# Minimum direct gap, electron affinity and ionisation energy of films with (010) faces

Listed here are 15 films with (010) faces together with their minimum direct gap, electron affinity and ionisation energy, each obtained from a PBEsol calculation in ABINIT.

| crystal | crystal structure | film | minimum direct gap (eV) | electron affinity (eV) | ionisation energy (eV) |
|---|---|---|---|---|---|
| YSc2In2N5(010) | Immm | 9.3 Å | 1.38 | 2.54 | 3.92 |
| Si5Sn(010) | Imm2 | 5.9 Å, H-capped | 1.04 | 3.30 | 4.34 |
| SrSnO2(010) | P2_1/m | 4.4 Å | 2.15 | 2.36 | 4.47 |
| AlBN2(010) | Cm | 4.1 Å | 1.45 | 3.67 | 4.92 |
| AlGa2As2P(010) | Cm | 7.9 Å | 1.26 | 4.21 | 5.24 |
| AlGa2InP4(010) | Cm | 9.8 Å | 1.68 | 3.94 | 5.45 |
| Ga3InP4(010) | Cm | 3.9 Å | 2.00 | 3.77 | 5.53 |
| Al2GaP3(010) | Imm2 | 11.6 Å | 1.69 | 4.39 | 5.55 |
| AlGa2AsP2(010) | Cm | 3.9 Å | 1.95 | 3.81 | 5.60 |
| GaAl3N4(010) | Cm | 7.8 Å | 2.46 | 3.30 | 5.76 |
| ZrHfO4(010) | P2_1/m | 7.1 Å | 3.58 | 2.34 | 5.85 |
| Al4GaAsP4(010) | Cm | 3.9 Å | 2.16 | 3.85 | 5.85 |
| AlH3(010) | Pnnm | 3.7 Å | 3.17 | 3.05 | 6.10 |
| HfZn2SnO6(010) | P2_1/c | 5.4 Å | 1.69 | 4.68 | 6.34 |
| AlHO2(010) | Pnma | 7.1 Å | 3.92 | 2.63 | 6.55 |

AlHO2(010) shows the largest minimum direct gap in the table (3.92 eV), while the smallest belongs to Si5Sn(010) (1.04 eV). In general, the minimum direct gap tends to be larger where the ionisation energy is higher, though not in every case. Not every pair follows the pattern. For HfZn2SnO6(010) and GaAl3N4(010), the ionisation energies are 6.34 eV and 5.76 eV, so HfZn2SnO6(010) has the higher ionisation energy, yet the minimum direct gaps are 1.69 eV and 2.46 eV, and the minimum direct gap of HfZn2SnO6(010) is the smaller one. Al2GaP3(010) and SrSnO2(010) form a further exception. The ionisation energy of Al2GaP3(010) is higher (5.55 eV versus 4.47 eV), while its minimum direct gap (1.69 eV) is smaller than that of SrSnO2(010) (2.15 eV). Averaged over the 4 crystals that contain oxygen, the minimum direct gap is 2.83 eV, compared with 1.84 eV for the rest.